**Fermi velocity, mean nearest-neighbour distance and density of crystals of two elements**

We ran revPBE+D3(BJ) calculations in Quantum ESPRESSO 7.5 for 10 crystals of two elements. The table shows the resulting Fermi velocity, mean nearest-neighbour distance and density. Note on the mass column: these values come from the formulas, not from the calculations.

<table>
<tr><th>crystal</th><th>structure</th><th>mean Fermi velocity (×10⁵ m/s)</th><th>mean nearest-neighbour distance (Å)</th><th>mean atomic mass (u)</th><th>density (g/cm³)</th></tr>
<tr><td>In2Au</td><td>antifluorite</td><td>11.368</td><td>2.8357</td><td>142</td><td>10.1</td></tr>
<tr><td>InSb</td><td>rock salt</td><td>9.751</td><td>3.0183</td><td>118</td><td>7.1</td></tr>
<tr><td>Ga2Au</td><td>antifluorite</td><td>11.179</td><td>2.6347</td><td>112</td><td>9.9</td></tr>
<tr><td>InSe</td><td>rock salt</td><td>8.622</td><td>2.9037</td><td>97</td><td>6.6</td></tr>
<tr><td>InAs</td><td>rock salt</td><td>8.148</td><td>2.8276</td><td>95</td><td>7.0</td></tr>
<tr><td>Al2Au</td><td>antifluorite</td><td>10.885</td><td>2.5726</td><td>84</td><td>7.9</td></tr>
<tr><td>ZnSe2</td><td>CdI2 type</td><td>6.906</td><td>2.5630</td><td>74</td><td>6.5</td></tr>
<tr><td>InS</td><td>rock salt</td><td>7.803</td><td>2.7917</td><td>73</td><td>5.6</td></tr>
<tr><td>BaLi</td><td>CsCl type</td><td>3.980</td><td>3.7490</td><td>72</td><td>3.0</td></tr>
<tr><td>Li3Au</td><td>Fm-3m</td><td>7.502</td><td>2.5930</td><td>54</td><td>6.7</td></tr>
</table>

The Fermi velocity ranges from 3.980 ×10⁵ m/s for BaLi to 11.368 ×10⁵ m/s for In2Au. Where the Fermi velocity is higher, the density is usually higher too. An example against the trend: InSe has a Fermi velocity of 8.622 ×10⁵ m/s, InAs one of 8.148 ×10⁵ m/s. The density of InSe is 6.6 g/cm³, which is lower than 7.0 g/cm³ for InAs. The series Al2Au 10.885 ×10⁵ m/s, Ga2Au 11.179 ×10⁵ m/s, In2Au 11.368 ×10⁵ m/s changes one element down a group. The Fermi velocity goes up with every step.